Results table: Poisson's ratio, elastic constant C44, elastic constant C11 and elastic constant C12 of crystals that contain antimony

For 6 crystals that contain antimony, the Poisson's ratio, elastic constant C44, elastic constant C11 and elastic constant C12 were calculated in SIESTA at the optB88-vdW level and are listed below.

```
crystal             Poisson's ratio  C44 (GPa)  C11 (GPa)  C12 (GPa)
GaInSb2 (P-4m2)               0.280         27      70.96         20
In4Sb3P (P-43m)               0.294         25      60.28         32
GaInSbP (R3m)                 0.265         25      95.61         33
InBSbP (R3m)                  0.240         34     127.25         35
AlSb (zinc blende)            0.254         37      75.27         36
K2SrSb2O7 (I4/mmm)            0.255         32     208.08         40
```

Where elastic constant C44 is higher, Poisson's ratio is usually lower. Compare GaInSb2 with GaInSbP. The elastic constant C44 of GaInSb2 is higher (27 GPa against 25 GPa), yet its Poisson's ratio (0.280) is higher than that of GaInSbP (0.265). The highest Poisson's ratio in the table belongs to In4Sb3P (0.294), the lowest to InBSbP (0.240).

Whether every crystal listed here can actually be made is not something these calculations establish. Some of them exist only on paper.